**Point defects in crystals that contain platinum: density of states near the Fermi level and defect formation energy**

Below are the density of states near the Fermi level and defect formation energy of 10 point defects in crystals that contain platinum. The values are results of r2SCAN calculations carried out with GPAW 26.7.0.

| crystal | crystal structure | defect | DOS within 0.4 eV of the Fermi level (states/eV per atom) | defect formation energy (eV) |
|---|---|---|---|---|
| PdPt3Si3Ge | Pm | Pt vacancy (next to 1 Ge, 2 Pd, 2 Pt and 5 Si), cell of 31 atoms | 0.25 | 2.21 |
| Al3NiCuPt | P4mm | Pt vacancy, cell of 23 atoms | 0.27 | 1.40 |
| AuPt | R-3m | N interstitial, cell of 33 atoms | 0.50 | 2.24 |
| NaPt3B | P6/mmm | B interstitial, cell of 31 atoms | 0.24 | -0.04 |
| SrPt2 | cubic Laves | H interstitial, cell of 25 atoms | 0.50 | 0.30 |
| PtSn | NiAs type | Pt vacancy, cell of 31 atoms | 0.36 | 0.29 |
| Cu2Pt | I4/mmm | Pt vacancy, cell of 26 atoms | 0.42 | 1.52 |
| CuPt | R-3m | Pt vacancy, cell of 31 atoms | 0.50 | 1.83 |
| ScTaGa2Pt2 | Pmc2_1 | Pt vacancy (4-fold site), cell of 23 atoms | 0.53 | 2.05 |
| PtRu2 | R32 | Ru-on-Pt antisite, cell of 24 atoms | 1.06 | -0.49 |

The density of states near the Fermi level ranges from 0.24 states/eV per atom for the B interstitial in NaPt3B to 1.06 states/eV per atom for the Ru-on-Pt antisite in PtRu2. Comparing the defect formation energy with the density of states near the Fermi level for these crystals gives no clear relation.

All defects are taken as neutral. Their energies refer to atoms exchanged with the pure elements.